The table lists the effective hole mass and band gap of 9 crystals that contain silicon, calculated with WC in SIESTA 5.4.2. Before these calculations, each structure was relaxed with PBE.

| crystal | hole mass (mₑ) | band gap (eV) |
|---|---|---|
| Zr2HfSiO8 (I-4) | 2.173 | 3.953 |
| Si2GeN4 (P2_1/m) | 1.082 | 3.449 |
| LuNbSi2O8 (I-4m2) | 2.810 | 2.568 |
| Si2GeSnO8 (P2/m) | 1.419 | 1.763 |
| Si3Ge3N8 (R-3m) | 0.629 | 1.429 |
| TiSi4C5 (R3m) | 0.788 | 0.871 |
| Cd2SiSnN4 (Pc) | 0.417 | 0.611 |
| SiGe (R3m) | 0.152 | 0.491 |
| Si4PbC5 (R3m) | 0.618 | 0.322 |

- As a rule, a larger effective hole mass goes with a larger band gap in this table.
- Compare LuNbSi2O8 and Zr2HfSiO8: the effective hole mass is 2.810 mₑ against 2.173 mₑ, the band gap 2.568 eV against 3.953 eV, so LuNbSi2O8 combines a larger effective hole mass with a band gap that is smaller.
- The effective hole mass is largest for LuNbSi2O8 (2.810 mₑ) and smallest for SiGe (0.152 mₑ).
- The 3 crystals that contain oxygen have a mean effective hole mass of 2.134 mₑ, the others one of 0.614 mₑ.

As is usual for WC, the calculated band gaps are expected to be smaller than measured ones.